### Net spin moments per atom of crystals that contain oxygen, as calculated

For 21 crystals that contain oxygen we calculated the net spin moments per atom with TPSS in VASP 6.6.1, and the table collects the results. Before any of this, the structures had already been relaxed with PBEsol. We didn't compute the mean atomic mass. It is set by the formula of each crystal.

```
crystal	structure	net moment per atom (μB)	mean atomic mass (u)
NaMnO2	P-1	0.000	27
TiFe2PbO6	R3	0.000	46
BaNi2Sb2O8	R-3	0.000	48
Li8VO6	R-3	0.067	13
HfTi2NbO8	Cmmm	0.080	41
MgCuGeSnO6	R3	0.100	38
Lu2AlFeO6	I4/m	0.100	53
Sr3VMnO8	R3m	0.154	38
Mg2Cu3O5	I-4m2	0.154	32
TiVO4	I-4m2	0.165	27
HfTi2MoO8	Cmmm	0.167	42
Ba2TaFeO6	Fm-3m	0.170	61
Sr3LiIrO6	R-3c	0.183	51
Ni3Ag2SbO8	R-3m	0.214	46
VFeO4	Cmmm	0.234	28
ErYV2O8	I-4	0.250	41
FeHO2	Pnma	0.250	22
Sr3LiRuO6	R-3c	0.273	42
Ba3LiRuO6	R-3c	0.273	56
ScCoO3	P4mm	0.374	30
VCr2O4	spinel	1.248	31
```

Sorting by mean atomic mass tells you little about the net spin moment per atom. The two don't follow each other in any obvious way in this set.